**Computed minimum direct gaps in crystals that contain gallium**

For this exercise I calculated the minimum direct gaps of 13 crystals that contain gallium with optB88-vdW, running VASP, and collected the results in the table below. For the structures themselves I relied on a prior relaxation with r2SCAN. Only the mean atomic mass is not a calculated result here. The formula determines it.

```
crystal     structure  minimum direct gap (eV)  mean atomic mass (u)
GaIn2AsP2          Cm                      0.3                  72.7
AlGaIn2N4        P3m1                      0.5                  47.8
Sc2AlGaSe6         Cm                      0.5                  66.0
Ga2HgTe4          I-4                      0.7                 121.5
Ga5As3P2          R3m                      0.7                  63.5
Sc2AlGaS6          Cm                      0.8                  37.9
Ga3In2P5        I-4m2                      0.9                  59.4
Ca2GaAgTe4      I-42m                      1.3                  96.0
Sc2AlGaO6          Cm                      2.8                  28.3
GaAlN2           P3m1                      3.0                  31.2
Al2Ga2SnO8       C2/m                      3.1                  33.9
LaYGa2O6        I-42m                      3.7                  46.3
Al2Ga2SiO8       C2/m                      3.8                  26.9
```

The largest minimum direct gap in the table belongs to Al2Ga2SiO8 (3.8 eV), the smallest to GaIn2AsP2 (0.3 eV). On the whole, mean atomic mass falls as minimum direct gap rises in this table, though not in every case. There are exceptions, such as Ca2GaAgTe4 and AlGaIn2N4: Ca2GaAgTe4 has the larger minimum direct gap (1.3 eV against 0.5 eV), yet its mean atomic mass is higher (96.0 u against 47.8 u). Another pair that breaks the pattern is LaYGa2O6 and Sc2AlGaO6. Of the two, LaYGa2O6 has the larger minimum direct gap (3.7 eV against 2.8 eV), but its mean atomic mass of 46.3 u is higher than the 28.3 u found for Sc2AlGaO6. These results do not show that every crystal here can be made, and a few exist only on paper.